Calculated values of mean nearest-neighbour distance and density for 16 crystals of space group P6_3/mmc are collected in the table. The calculations used CHGNet 0.3.0 in the chgnet package. The mean atomic mass needs no calculation of the crystal, since the formula fixes it.

```json
[
  {"crystal": "Mg3Cd", "mean nearest-neighbour distance (Å)": 3.132, "mean atomic mass (u)": 46.33, "density (g/cm³)": 3.492},
  {"crystal": "KAu2", "mean nearest-neighbour distance (Å)": 3.069, "mean atomic mass (u)": 144.35, "density (g/cm³)": 9.554},
  {"crystal": "BaIn2As2", "mean nearest-neighbour distance (Å)": 2.904, "mean atomic mass (u)": 103.36, "density (g/cm³)": 5.387},
  {"crystal": "SrIn2As2", "mean nearest-neighbour distance (Å)": 2.862, "mean atomic mass (u)": 93.42, "density (g/cm³)": 5.169},
  {"crystal": "CaIn2As2", "mean nearest-neighbour distance (Å)": 2.811, "mean atomic mass (u)": 83.91, "density (g/cm³)": 4.998},
  {"crystal": "Fe3Sn", "mean nearest-neighbour distance (Å)": 2.572, "mean atomic mass (u)": 71.56, "density (g/cm³)": 8.386},
  {"crystal": "Cu", "mean nearest-neighbour distance (Å)": 2.554, "mean atomic mass (u)": 63.55, "density (g/cm³)": 8.922},
  {"crystal": "Li3P", "mean nearest-neighbour distance (Å)": 2.493, "mean atomic mass (u)": 12.95, "density (g/cm³)": 1.445},
  {"crystal": "Ge", "mean nearest-neighbour distance (Å)": 2.491, "mean atomic mass (u)": 72.63, "density (g/cm³)": 5.053},
  {"crystal": "Fe3Mo", "mean nearest-neighbour distance (Å)": 2.445, "mean atomic mass (u)": 65.87, "density (g/cm³)": 9.301},
  {"crystal": "Fe", "mean nearest-neighbour distance (Å)": 2.428, "mean atomic mass (u)": 55.84, "density (g/cm³)": 9.090},
  {"crystal": "Ti2InC", "mean nearest-neighbour distance (Å)": 2.360, "mean atomic mass (u)": 55.64, "density (g/cm³)": 6.022},
  {"crystal": "Ti2SnC", "mean nearest-neighbour distance (Å)": 2.353, "mean atomic mass (u)": 56.61, "density (g/cm³)": 6.169},
  {"crystal": "V2GaC", "mean nearest-neighbour distance (Å)": 2.195, "mean atomic mass (u)": 45.90, "density (g/cm³)": 6.303},
  {"crystal": "GaCuO2", "mean nearest-neighbour distance (Å)": 1.903, "mean atomic mass (u)": 41.32, "density (g/cm³)": 6.030},
  {"crystal": "C", "mean nearest-neighbour distance (Å)": 1.544, "mean atomic mass (u)": 12.01, "density (g/cm³)": 3.491}
]
```

The mean atomic mass and the mean nearest-neighbour distance tend to rise together: a crystal whose mean atomic mass is higher usually has a larger mean nearest-neighbour distance. Against the trend, the mean nearest-neighbour distance of Ge (2.491 Å) is smaller than that of Mg3Cd (3.132 Å), even though the mean atomic mass of Ge is higher, 72.63 u against 46.33 u. In the series CaIn2As2 2.811 Å, SrIn2As2 2.862 Å, BaIn2As2 2.904 Å, one element is replaced by the next one down its group each time, and the mean nearest-neighbour distance increases at each step.